## A computational survey of density of states near the Fermi level, density and formation energy in crystals that contain tantalum

For 18 crystals that contain tantalum, the density of states near the Fermi level, density and formation energy were determined by calculation. The method was TM and the code was VASP 6.6.1. Values of the mean atomic mass are derived from the formula rather than from the calculations.

| crystal | structure | mean atomic mass (u) | DOS within 0.2 eV of the Fermi level (states/eV per atom) | density (g/cm³) | formation energy (eV/atom) |
|---|---|---|---|---|---|
| TaNbN2 | Pmm2 | 75.47 | 0.05 | 11.601 | -1.28 |
| Ta2NbVN4 | Pmm2 | 70.22 | 0.07 | 11.323 | -1.24 |
| TaV2N3 | R32 | 54.14 | 0.08 | 9.594 | -1.26 |
| TiTa3C4 | Pm-3m | 79.85 | 0.29 | 12.267 | -0.81 |
| Ta2WMoP4 | Pmm2 | 95.70 | 0.38 | 10.677 | -0.79 |
| Ta3MoC4 | Pm-3m | 85.86 | 0.40 | 13.139 | -0.51 |
| Ta2WMoN4 | Pmm2 | 87.21 | 0.40 | 13.829 | -0.76 |
| ZrTaN2 | Pmma | 75.05 | 0.41 | 11.093 | -1.46 |
| HfTa2NbN4 | Pmm2 | 86.17 | 0.42 | 12.992 | -1.32 |
| TiTaSi4 | Amm2 | 56.86 | 0.43 | 6.657 | -0.59 |
| TaMoN2 | Pmma | 76.23 | 0.47 | 12.248 | -0.74 |
| TaMo2N3 | R32 | 69.15 | 0.52 | 11.108 | -0.69 |
| TiTaSi | P4/nmm | 85.63 | 0.57 | 8.691 | -0.59 |
| Ta3WSi2 | Fmm2 | 130.48 | 0.71 | 13.979 | -0.57 |
| TaVSi | P4/nmm | 86.66 | 0.74 | 9.377 | -0.27 |
| TaPt | Pmma | 188.01 | 0.79 | 19.480 | -0.60 |
| Ta4Al3 | P6/mmm | 114.96 | 0.80 | 11.631 | -0.22 |
| TaRu3 | Cu3Au type | 121.04 | 1.11 | 13.851 | -0.18 |

Values of the formation energy range from -1.46 eV/atom for ZrTaN2 to -0.18 eV/atom for TaRu3. On the whole, the data show a positive tendency, with a higher formation energy mostly found alongside a higher density of states near the Fermi level. One exception is TaMo2N3 relative to Ta3MoC4. The density of states near the Fermi level is 0.52 states/eV per atom for TaMo2N3 and 0.40 states/eV per atom for Ta3MoC4, but the formation energy of TaMo2N3, -0.69 eV/atom, is lower than the -0.51 eV/atom of Ta3MoC4. The tendency is broken too by ZrTaN2 relative to Ta2NbVN4: despite the higher density of states near the Fermi level of ZrTaN2 (0.41 states/eV per atom, against 0.07 states/eV per atom for Ta2NbVN4), the formation energy of ZrTaN2 (-1.46 eV/atom) is lower than that of Ta2NbVN4 (-1.24 eV/atom). A mean formation energy of -1.28 eV/atom is obtained for the 3 crystals that contain niobium, as opposed to -0.67 eV/atom for the rest of the set.